## Calculated band gaps of crystals that contain fluorine

The table below lists the band gaps of 7 crystals that contain fluorine, calculated with BLYP in VASP. The structures used here come from an earlier relaxation with r2SCAN, a different method. You can get the mean atomic mass from the formula alone, without any calculation of the crystal.

| crystal | mean atomic mass (u) | band gap (eV) |
|---|---|---|
| Tl6SiGeF14 (Cmmm) | 72.41 | 3.639 |
| Cs2AgBiF6 (Fm-3m) | 69.67 | 2.695 |
| Cs3RbAg2Bi2F12 (P-4m2) | 67.29 | 2.636 |
| CsRbAgBiF6 (F-43m) | 64.92 | 2.571 |
| Sr2Ti2Sb2OF2 (I4/mmm) | 63.17 | 0.000 |
| CsRb3Ag2Bi2F12 (P-4m2) | 62.55 | 2.520 |
| Rb2AgBiF6 (Fm-3m) | 60.18 | 2.436 |

The largest band gap in the table belongs to Tl6SiGeF14 (3.639 eV), the smallest to Sr2Ti2Sb2OF2 (0.000 eV). Compare the mean atomic mass and band gap columns: a higher mean atomic mass tends to go with a larger band gap. One pair that goes against it is Sr2Ti2Sb2OF2 (mean atomic mass 63.17 u, band gap 0.000 eV) and CsRb3Ag2Bi2F12 (mean atomic mass 62.55 u, band gap 2.520 eV). Sr2Ti2Sb2OF2 has the higher mean atomic mass, yet its band gap is smaller. Band gaps from BLYP usually fall short of measured values.